**Results for films with (001) faces: net spin moment per atom and density of states near the Fermi level**

The table below lists the net spin moment per atom and density of states near the Fermi level of 16 films with (001) faces, all calculated with PBEsol in SIESTA 5.4.2. The structures used here come from an earlier relaxation with PBE.

| crystal | crystal structure | film | net moment per atom (μB) | DOS within 0.2 eV of the Fermi level (states/eV per atom) |
|---|---|---|---|---|
| ZrTiCu2(001) | – | 12 Å, Zr at the surface | 0.0 | 1.0 |
| Ti3Al2Cu(001) | P2/m | 6.8 Å | 0.0 | 1.4 |
| CoSe2(001) | Pa-3 | 8.8 Å | 0.1 | 0.5 |
| AlCo2Cu2(001) | I4/mmm | 14.6 Å | 0.3 | 1.2 |
| CrMoSiGe(001) | P2_1 | 14.5 Å | 0.3 | 0.7 |
| Ni3Pd2(001) | Immm | 6.8 Å | 0.6 | 1.8 |
| MnCu5(001) | P2/m | 6.3 Å | 0.7 | 0.5 |
| Ni(001) | fcc | 3.5 Å | 0.7 | 1.8 |
| FeGe(001) | P2_13 | 9.3 Å | 0.8 | 0.9 |
| MnSi(001) | P2_13 | 6.8 Å | 0.9 | 0.6 |
| Fe2CuAuBi2(001) | P-4m2 | 15.2 Å | 0.9 | 1.1 |
| FeB(001) | Pnma | 4.0 Å | 1.0 | 0.4 |
| Fe2N(001) | Pbcn | 4.7 Å | 1.2 | 1.1 |
| FeCoMo(001) | – | 12 Å, Mo at the surface | 1.4 | 1.2 |
| Cr3Se4(001) | C2/m | 11.4 Å | 1.4 | 0.4 |
| Fe(001) | bcc | 7.1 Å | 2.7 | 1.0 |

In this table the density of states near the Fermi level and the net spin moment per atom do not seem to be related in any clear way.